Films with (111) faces and their band gap, mean nearest-neighbour distance, electron affinity and ionisation energy

We look at the band gap, mean nearest-neighbour distance, electron affinity and ionisation energy of 6 films with (111) faces. The numbers are calculated, not measured. The method is LDA, and the program is CP2K 2026.2.

\begin{tabular}{lrrrrrr}
\hline
crystal & crystal structure & film & band gap (eV) & mean nearest-neighbour distance (Å) & electron affinity (eV) & ionisation energy (eV) \\
\hline
Ag2O(111) & Pn-3m & 5.4 Å & 0.7 & 2.036 & 5.0 & 5.70 \\
Mg2C(111) & antifluorite & 18.8 Å & 1.2 & 2.333 & 1.7 & 2.85 \\
Ca3Br2F4(111) & – & 9 Å, Br at the surface & 4.3 & 2.424 & 3.7 & 8.05 \\
CaCl2(111) & fluorite & 7.6 Å & 5.0 & 2.832 & 2.5 & 7.55 \\
Ca3Cl2F4(111) & – & 9 Å, Cl at the surface & 5.5 & 2.392 & 3.5 & 9.05 \\
CaF2(111) & – & 9 Å, F at the surface & 6.8 & 2.306 & 1.5 & 8.26 \\
\hline
\end{tabular}

A higher ionisation energy usually means a larger band gap in this table. The link is a tendency, not an exact one. Compare Ag2O(111) with Mg2C(111). The ionisation energy of Ag2O(111) is higher, 5.70 eV against 2.85 eV. But the band gap of Ag2O(111) is smaller, 0.7 eV against 1.2 eV.